## Table of density of states near the Fermi level, electron–phonon coupling constant and product of resistivity and mean free path for crystals that contain platinum

The table lists the density of states near the Fermi level, electron–phonon coupling constant and product of resistivity and mean free path of 16 crystals that contain platinum, calculated with PBEsol in the unnamed code.

```
crystal                DOS within 0.2 eV of the Fermi level (states/eV per atom)  electron–phonon coupling λ  resistivity × mean free path (×10⁻¹⁶ Ω m²)
PtRh (P-3m1)                                                               1.759                       0.548                                       4.697
PtRh (P4/mmm)                                                              1.732                       0.442                                       3.217
Pt3Ir (P4/mmm)                                                             1.619                       0.529                                       4.489
AgPt3 (I4/mmm)                                                             1.294                       0.439                                       7.173
PtRu2 (P-62m)                                                              1.183                       0.633                                       6.114
CuPtIrRu (P3m1)                                                            0.995                       0.455                                       6.045
PtRu (P4/nmm)                                                              0.855                       0.438                                       5.527
AgPt (I4_1/amd)                                                            0.721                       0.165                                      13.707
Pt3W (I4/mmm)                                                              0.692                       0.360                                       9.300
PtRhMo2 (P4mm)                                                             0.639                       0.474                                       9.059
Pt2W (Cmcm)                                                                0.422                       0.289                                      17.212
Pt2Sn (I4/mmm)                                                             0.352                       0.252                                       9.504
Cu2Pt (Cmcm)                                                               0.313                       0.103                                      11.631
CuAgPt (half-Heusler)                                                      0.311                       0.103                                      22.775
PdPtGe (I-4m2)                                                             0.276                       0.249                                      11.319
AlCuPt2 (P4/mmm)                                                           0.187                       0.161                                      20.906
```

When the crystals were compared pairwise, the one with the larger product of resistivity and mean free path usually had the lower density of states near the Fermi level. An exception was AgPt3, whose product of resistivity and mean free path of 7.173 ×10⁻¹⁶ Ω m² exceeded the 5.527 ×10⁻¹⁶ Ω m² of PtRu, while its density of states near the Fermi level of 1.294 states/eV per atom was higher than the 0.855 states/eV per atom of PtRu. The product of resistivity and mean free path was largest for CuAgPt (22.775 ×10⁻¹⁶ Ω m²) and smallest for PtRh (P4/mmm) (3.217 ×10⁻¹⁶ Ω m²). For the 4 crystals that contain copper, the product of resistivity and mean free path averaged 15.339 ×10⁻¹⁶ Ω m². The other crystals averaged 8.443 ×10⁻¹⁶ Ω m².